## Calculated minimum direct gaps of crystals that contain indium

Here we consider 7 crystals that contain indium and report their minimum direct gaps, which were calculated at the GLLB-SC level with GPAW 26.7.0. The crystal structures entering these calculations had been relaxed with PBEsol in a prior step. The column for mean atomic mass is derived from the chemical formula rather than from the calculations.

```
crystal            mean atomic mass (u)  minimum direct gap (eV)
InAlSb2 (F-43m)                      96                      1.1
GaIn2P3 (Imm2)                       65                      1.8
GaInN2 (Pmc2_1)                      53                      1.3
GaInN2 (R-3m)                        53                      1.8
AlGaIn2N4 (I-4)                      48                      2.0
GaInO3 (P6_3/mmc)                    47                      3.8
GaInO3 (C2/m)                        47                      4.0
```

The minimum direct gap and the mean atomic mass broadly move in opposite directions: where the minimum direct gap is larger, the mean atomic mass is usually lower. Among the departures from this tendency is GaIn2P3. Its minimum direct gap of 1.8 eV exceeds the 1.3 eV of GaInN2 (Pmc2_1), whereas its mean atomic mass (65 u) is higher than the 53 u found for GaInN2 (Pmc2_1).

If we separate the 3 crystals that contain nitrogen from the rest, their mean minimum direct gap is 1.7 eV, against 2.7 eV for the others. At one end of the range stands GaInO3 (C2/m), with a minimum direct gap of 4.0 eV, and at the other InAlSb2, with 1.1 eV.